For 7 films that contain aluminium, the work function and surface energy were computed with PBEsol in Quantum ESPRESSO, and the results appear in the table.

| crystal | crystal structure | film | work function (eV) | surface energy (J/m²) |
|---|---|---|---|---|
| LaAl3(0001) | P6_3/mmc | 9.2 Å | 3.28 | 1.3 |
| AlCd(10-10) | R-3m | 6.0 Å | 4.30 | 0.7 |
| ZrAl3(100) | I4/mmm | 10.0 Å | 4.32 | 1.9 |
| AlCuAg2(11-20) | P3m1 | 8.5 Å | 4.40 | 1.3 |
| Al6CoCu2Ag(11-20) | P3m1 | 8.3 Å | 4.59 | 1.4 |
| AlNiCu2(110) | F-43m | 4.0 Å | 4.70 | 1.8 |
| AlPt3(111) | Cu3Au type | 8.9 Å | 5.28 | 2.0 |

The work function ranged from 3.28 eV for LaAl3(0001) to 5.28 eV for AlPt3(111). Crystals with a larger work function mostly had a higher surface energy as well. Not every pair followed this tendency. Al6CoCu2Ag(11-20) had the larger work function (4.59 eV against 4.32 eV for ZrAl3(100)), yet its surface energy was lower: 1.4 J/m² against 1.9 J/m². AlCd(10-10) and ZrAl3(100) matched closely in work function, with 4.30 eV and 4.32 eV, while their surface energies of 0.7 J/m² and 1.9 J/m² were clearly apart.